Lattice parameter a and density of crystals with the fluorite structure that contain sulfur

The 8 crystals with the fluorite structure that contain sulfur in the table below were treated with PBE in VASP, and their calculated lattice parameter a and density are listed. Mean atomic masses were computed from the chemical formulae and do not depend on the calculations.

| crystal | a (Å) | density (g/cm³) | mean atomic mass (u) |
|---|---|---|---|
| BeS2 | 5.6842 | 2.6 | 24.4 |
| TeS2 | 6.5494 | 4.5 | 63.9 |
| MoS2 | 5.9467 | 5.1 | 53.4 |
| PdS2 | 5.9708 | 5.3 | 56.8 |
| PbS2 | 6.7872 | 5.8 | 90.4 |
| PtS2 | 5.9676 | 8.1 | 86.4 |
| WS2 | 5.8735 | 8.1 | 82.7 |
| SnS2 | 6.4954 | 4.4 | 60.9 |

The density and the mean atomic mass broadly increase together across the table. This tendency is not without exceptions. MoS2 has a higher density than SnS2 (5.1 g/cm³ against 4.4 g/cm³), yet its mean atomic mass is lower (53.4 u against 60.9 u). Although its atoms are heavier, SnS2 is the less dense of the two because they take up more room, 22.8 Å³ per atom against 17.5 Å³ for MoS2.